We calculated the lattice parameter a, elastic constant C11 and minimum optical phonon frequency of 14 crystals of space group F-43m that contain lead with PET-OMat-S in UPET, and the results are listed below.

```
crystal   a (Å)  C11 (GPa)  min. optical phonon at Γ (cm⁻¹)
LiAlAuPb  6.971      27.92                               47
FeCoAgPb  6.451      88.55                               75
Fe2CoPb   6.096     146.19                              145
YMgAuPb   7.234      90.08                               56
FeCoNiPb  6.110      99.39                              106
Li2CuPb   6.453      58.94                              117
CrCoIrPb  6.304     182.92                              128
TiCuPbH6  7.358      82.90                               91
Mg2CdPb   7.385      37.30                               71
LiInPtPb  6.836      70.81                               69
MnNiRhPb  6.305     102.15                              105
CdAg2Pb   7.098      41.75                               55
NaInPtPb  6.995      72.26                               70
InCuPtPb  6.801      91.34                               48
```

No crystal here goes above the elastic constant C11 of CrCoIrPb, which is 182.92 GPa, or below that of LiAlAuPb, which is 27.92 GPa. If you sort the crystals by lattice parameter a, the elastic constant C11 generally falls as you go, if not at every single step. YMgAuPb goes against this: its lattice parameter a is larger than that of Li2CuPb (7.234 Å against 6.453 Å), yet its elastic constant C11 is higher (90.08 GPa against 58.94 GPa). The mean elastic constant C11 is 129.26 GPa among the 4 crystals that contain cobalt, compared with 67.55 GPa among the rest. CrCoIrPb and MnNiRhPb have nearly the same lattice parameter a (6.304 Å and 6.305 Å), but their elastic constant C11 differs clearly (182.92 GPa against 102.15 GPa).